We calculated the formation energy, density and volume per atom of 9 crystals of space group P3m1 that contain carbon with PBEsol in VASP. The results are collected in the table below. Only the mean atomic mass does not come from the calculations. It is computed from the formula.

| crystal | mean atomic mass (u) | formation energy (eV/atom) | density (g/cm³) | volume per atom (Å³) |
|---|---|---|---|---|
| SrHg2CO | 103.4 | -0.13 | 9.240 | 18.576 |
| Si2Ge3C | 47.7 | 0.34 | 4.379 | 18.079 |
| Zn3TeC | 67.2 | 0.46 | 6.869 | 16.234 |
| Nb6WP5C2 | 65.7 | -0.73 | 7.745 | 14.091 |
| Ta3Nb4WC4 | 95.5 | -0.55 | 11.714 | 13.542 |
| HfSi5SnC5 | 41.5 | 0.12 | 5.341 | 12.895 |
| TaSi5SnC5 | 41.7 | 0.18 | 5.502 | 12.579 |
| Hf2Si3C5 | 50.1 | -0.11 | 6.697 | 12.430 |
| NbSi4C5 | 26.5 | -0.09 | 3.979 | 11.070 |

- The volume per atom is largest for SrHg2CO, at 18.576 Å³, and smallest for NbSi4C5, at 11.070 Å³.
- As a rule of thumb for this table, the higher the mean atomic mass, the larger the volume per atom. Not every pair of crystals follows it.
- Ta3Nb4WC4 and Si2Ge3C do not follow this tendency. Ta3Nb4WC4 has the higher mean atomic mass (95.5 u against 47.7 u), but its volume per atom is smaller (13.542 Å³ against 18.079 Å³).

These calculations say nothing about whether every crystal listed can actually be made. Some are known only from calculations.